The rows hold 10 crystals of three elements. Their volume per atom and density are calculated values, obtained with PBEsol+U in VASP. The mean atomic masses need no calculation. The formulas fix them.

```
crystal  structure  mean atomic mass (u)  volume per atom (Å³)  density (g/cm³)
CuScO2      P4/mmm                    35                10.131            5.757
MgMoN2    P6_3/mmc                    37                 9.553            6.443
BaMnO3    P6_3/mmc                    48                13.542            5.892
HgSO4        F-43m                    49                24.816            3.308
NaGdO2    I4_1/amd                    53                14.102            6.248
CsNiCl3   P6_3/mmc                    60                25.661            3.856
AlAuS2       I-42d                    72                20.403            5.861
Cd2SeS        P3m1                    84                26.533            5.255
MnCdTe2      P-4m2                   106                33.261            5.274
Eu2TeS      P4/mmm                   116                30.358            6.339
```

Volume per atom and mean atomic mass go together, as a rule. A larger volume per atom mostly comes with a higher mean atomic mass. CuScO2 and MgMoN2 go against this. CuScO2 has the larger volume per atom (10.131 Å³ against 9.553 Å³) but the lower mean atomic mass (35 u against 37 u). The mean volume per atom is 15.648 Å³ for the 4 crystals that contain oxygen, and 24.295 Å³ for the rest. MnCdTe2 has the largest volume per atom in the table, 33.261 Å³. MgMoN2 has the smallest volume per atom, 9.553 Å³.